This entry collects 10 crystals of space group Im-3m. For each one, the density, Young's modulus and Poisson's ratio were calculated with PET-OMAD-S, and the runs were done in UPET 0.3.1.

```json
[
  {"crystal": "Zr4Pt7Ge6", "density (g/cm³)": 12.8, "Young's modulus (GPa)": 116.2, "Poisson's ratio": 0.388},
  {"crystal": "Al4RuOs3", "density (g/cm³)": 12.1, "Young's modulus (GPa)": 280.6, "Poisson's ratio": 0.295},
  {"crystal": "Nb7Au", "density (g/cm³)": 10.1, "Young's modulus (GPa)": 138.6, "Poisson's ratio": 0.359},
  {"crystal": "SrCa3Pb12", "density (g/cm³)": 9.6, "Young's modulus (GPa)": 39.8, "Poisson's ratio": 0.331},
  {"crystal": "Ti3Ru4Si", "density (g/cm³)": 8.8, "Young's modulus (GPa)": 324.8, "Poisson's ratio": 0.260},
  {"crystal": "Mg4Tl3Ag", "density (g/cm³)": 7.7, "Young's modulus (GPa)": 33.5, "Poisson's ratio": 0.376},
  {"crystal": "AgTe3", "density (g/cm³)": 7.4, "Young's modulus (GPa)": 54.8, "Poisson's ratio": 0.343},
  {"crystal": "K3W4O12", "density (g/cm³)": 7.4, "Young's modulus (GPa)": 319.4, "Poisson's ratio": 0.255},
  {"crystal": "Mg4TlAg3", "density (g/cm³)": 6.9, "Young's modulus (GPa)": 56.8, "Poisson's ratio": 0.340},
  {"crystal": "Re3MoO12", "density (g/cm³)": 6.6, "Young's modulus (GPa)": 328.1, "Poisson's ratio": 0.272}
]
```

As a rough rule in this set, the higher the Poisson's ratio, the lower the Young's modulus, with some pairs breaking the pattern. The trend does not hold for Zr4Pt7Ge6 compared with SrCa3Pb12. Although Zr4Pt7Ge6 has the higher Poisson's ratio, 0.388 against 0.331, its Young's modulus of 116.2 GPa is higher than the 39.8 GPa of SrCa3Pb12. The same kind of exception appears for Nb7Au and Mg4TlAg3. The Poisson's ratio of Nb7Au is higher (0.359 against 0.340 for Mg4TlAg3), and still its Young's modulus is higher, with 138.6 GPa compared with 56.8 GPa. If you separate out the 3 crystals that contain silver, their mean Poisson's ratio comes to 0.353. The remaining crystals have a mean of 0.309. The Poisson's ratio spans a range from 0.255 for K3W4O12 up to 0.388 for Zr4Pt7Ge6, which mark the lowest and highest values in the set.